The table lists the lattice parameter a and density of 7 crystals of the ReO3 type that contain oxygen, calculated with PBE in VASP 6.6.1. Unlike the other columns, the mean atomic mass is determined by the formula alone and was not calculated.

| crystal | mean atomic mass (u) | a (Å) | density (g/cm³) |
|---|---|---|---|
| Bi3O | 160.7 | 4.974 | 8.67 |
| Te3O | 99.7 | 4.834 | 5.87 |
| Zn3O | 53.0 | 4.205 | 4.74 |
| SnO3 | 41.7 | 4.085 | 4.06 |
| WO3 | 58.0 | 3.834 | 6.83 |
| Ni3O | 48.0 | 3.746 | 6.06 |
| SiO3 | 19.0 | 3.474 | 3.01 |

Bi3O and SiO3 mark the two ends of the density range, at 8.67 g/cm³ and 3.01 g/cm³ respectively. Density and mean atomic mass are positively correlated in this set: crystals whose density is higher mostly have a higher mean atomic mass.

This does not apply to every pair. WO3 has a higher density than Te3O (6.83 g/cm³ and 5.87 g/cm³) and nevertheless a lower mean atomic mass (58.0 u and 99.7 u). The volume per atom is 28.23 Å³ for Te3O and 14.09 Å³ for WO3. This difference is sufficient to make Te3O the less dense crystal even though its atoms are heavier, as density is the ratio of mean atomic mass to volume per atom.